### Elastic constant C33 and Young's modulus of crystals that contain aluminium

Here are 12 crystals that contain aluminium together with their elastic constant C33 and Young's modulus. These values are calculated, not measured: the method is PET-MAD-S 1.6, and the program is UPET.

```json
[
  {"crystal": "KAlF4", "structure": "I-4m2", "C33 (GPa)": 35.9, "Young's modulus (GPa)": 29.22},
  {"crystal": "Al2InBi3", "structure": "P3m1", "C33 (GPa)": 82.8, "Young's modulus (GPa)": 57.50},
  {"crystal": "AlCuTe2", "structure": "R3m", "C33 (GPa)": 90.8, "Young's modulus (GPa)": 57.78},
  {"crystal": "AlGaInP3", "structure": "I4mm", "C33 (GPa)": 129.1, "Young's modulus (GPa)": 115.24},
  {"crystal": "Al2TeC", "structure": "R3m", "C33 (GPa)": 132.6, "Young's modulus (GPa)": 119.05},
  {"crystal": "Al2PN", "structure": "P-4m2", "C33 (GPa)": 158.0, "Young's modulus (GPa)": 174.00},
  {"crystal": "TiAl", "structure": "P4/mmm", "C33 (GPa)": 163.7, "Young's modulus (GPa)": 176.52},
  {"crystal": "Ti3AlB2", "structure": "P6_3/mmc", "C33 (GPa)": 180.1, "Young's modulus (GPa)": 173.94},
  {"crystal": "Al2BSbP2", "structure": "P3m1", "C33 (GPa)": 187.3, "Young's modulus (GPa)": 130.29},
  {"crystal": "AlGaInN3", "structure": "I4mm", "C33 (GPa)": 222.1, "Young's modulus (GPa)": 262.75},
  {"crystal": "Al5P3N2", "structure": "R3m", "C33 (GPa)": 259.8, "Young's modulus (GPa)": 149.97},
  {"crystal": "AlB2P3", "structure": "I-4m2", "C33 (GPa)": 265.3, "Young's modulus (GPa)": 229.16}
]
```

Of all the crystals listed, AlGaInN3 has the highest Young's modulus, 262.75 GPa, while KAlF4 has the lowest, 29.22 GPa. As a rule, Young's modulus and elastic constant C33 move together in this table. A higher Young's modulus tends to come with a higher elastic constant C33, though not in every case. Compare Al2PN and Al2BSbP2. Al2PN has the higher Young's modulus, 174.00 GPa against 130.29 GPa. But its elastic constant C33, 158.0 GPa, is lower than the 187.3 GPa of Al2BSbP2. Here is one more exception to the tendency. Compare TiAl (Young's modulus: 176.52 GPa, elastic constant C33: 163.7 GPa) with Al5P3N2 (Young's modulus: 149.97 GPa, elastic constant C33: 259.8 GPa). Of the two, TiAl has the higher Young's modulus, but its elastic constant C33 is lower. The mean Young's modulus is 195.57 GPa for the 3 crystals that contain nitrogen and 120.97 GPa for those that do not. Whether every crystal here can actually be made is not something these calculations show. Some of them are known only on paper.